This table gives computed band gaps for 14 crystals that contain cobalt. The calculations used HSEsol as implemented in VASP. The geometries come from an earlier relaxation with PBEsol. Unlike the other columns, the mean atomic mass comes from the formula.

```
crystal                band gap (eV)  mean atomic mass (u)
LiCoO2 (R-3m)                  4.057                 24.47
LaCo3B4O12 (R32)               3.823                 27.55
NaCoO2 (R-3m)                  3.888                 28.48
NbCoO4 (C2/m)                  3.198                 35.97
LiCoSeO (R3m)                  2.531                 40.21
CoSi (P2_13)                   0.000                 43.51
CdCo2SnO6 (R3)                 3.185                 44.50
ZrCoP (half-Heusler)           1.970                 60.38
Co3GeSnS2 (R-3m)               0.000                 61.75
CoGe (P2_13)                   0.000                 65.78
CoSe (NiAs type)               0.000                 68.95
CoSbS (P2_13)                  1.302                 70.92
ZrCoSb (half-Heusler)          1.616                 90.64
TaCoSn (half-Heusler)          1.541                119.53
```

- The mean band gap is 3.447 eV over the 6 crystals that contain oxygen. It is 0.804 eV over the remaining crystals.
- In most cases, the crystals with a larger band gap have a lower mean atomic mass.
- The trend does not hold for ZrCoSb and CoSi. ZrCoSb has a band gap of 1.616 eV, which is larger than the 0.000 eV of CoSi. Its mean atomic mass of 90.64 u is still higher than the 43.51 u of CoSi.

Such calculations leave open whether each of these crystals can be made. Some are so far known only on paper.